Data for crystals of space group C2 that contain oxygen: formation energy, transverse speed of sound, bulk modulus and Young's modulus

Listed here are the formation energy, transverse speed of sound, bulk modulus and Young's modulus of 11 crystals of space group C2 that contain oxygen, each value calculated with MACE-MPA-0 in MACE.

```
crystal        formation energy (eV/atom)  transverse speed of sound (km/s)  bulk modulus (GPa)  Young's modulus (GPa)
SrCdAg4O4                           -0.88                               1.1                32.9                     22
SiGeS2O2                            -1.35                               2.8                35.6                     55
Zn2GeO3                             -1.37                               2.5               102.2                     91
Ge2SnO6                             -1.70                               2.0                26.0                     41
MgGe2SnO7                           -2.02                               3.2               133.0                    131
Si2GeO6                             -2.57                               3.5                41.5                     88
Ti2GeO6                             -2.72                               2.5                19.4                     39
YInSi2O7                            -2.89                               3.7               136.2                    154
La3YTa2Nb2O16                       -3.35                               2.8               121.2                    133
Y2TaNbO8                            -3.35                               3.2               141.2                    164
LuTaO4                              -3.41                               2.6               141.6                    157
```

The Young's modulus and the formation energy tend to move in opposite directions, with some exceptions. I note Zn2GeO3 and Ti2GeO6 as one departure from the rule. The Young's modulus of Zn2GeO3 (91 GPa) is higher than that of Ti2GeO6 (39 GPa), and still its formation energy, -1.37 eV/atom, is higher than -2.72 eV/atom. The formation energy of MgGe2SnO7 is -2.02 eV/atom and that of La3YTa2Nb2O16 is -3.35 eV/atom, although the Young's modulus of the two hardly differs (131 GPa and 133 GPa).